Crystals that contain bismuth: formation energies

We calculated the formation energies of 10 crystals that contain bismuth with PBEsol, using GPAW, and collected the results in the table below. The mean atomic mass is set by the formula alone, not by the calculations.

| crystal | structure | formation energy (eV/atom) | mean atomic mass (u) |
|---|---|---|---|
| Rb2HgBiF6 | Fm-3m | -2.170 | 69 |
| Sr2ScBiO6 | P4/mmm | -2.424 | 53 |
| BiAsO4 | Cmmm | -1.059 | 58 |
| ScPb2BiO6 | Fm-3m | -1.627 | 76 |
| Zn3Pt3Bi2 | Pmm2 | -0.089 | 150 |
| Y2Pt2BiSb | R3m | -1.149 | 150 |
| BiTeS | C2/m | -0.237 | 123 |
| LiGa3Tl3Bi | P4mm | -0.050 | 130 |
| Y5Pt2Bi | I4/mcm | -0.938 | 130 |
| Lu2AlBiO6 | I4/m | -2.408 | 68 |

- As a rule, a higher mean atomic mass comes with a higher formation energy here, with some exceptions.
- The tendency does not hold for Y2Pt2BiSb and BiTeS. With 150 u, Y2Pt2BiSb has a higher mean atomic mass than BiTeS (123 u), while its formation energy, -1.149 eV/atom, is lower than that of BiTeS (-0.237 eV/atom).
- Of all entries, LiGa3Tl3Bi has the highest formation energy (-0.050 eV/atom) and Sr2ScBiO6 the lowest formation energy (-2.424 eV/atom).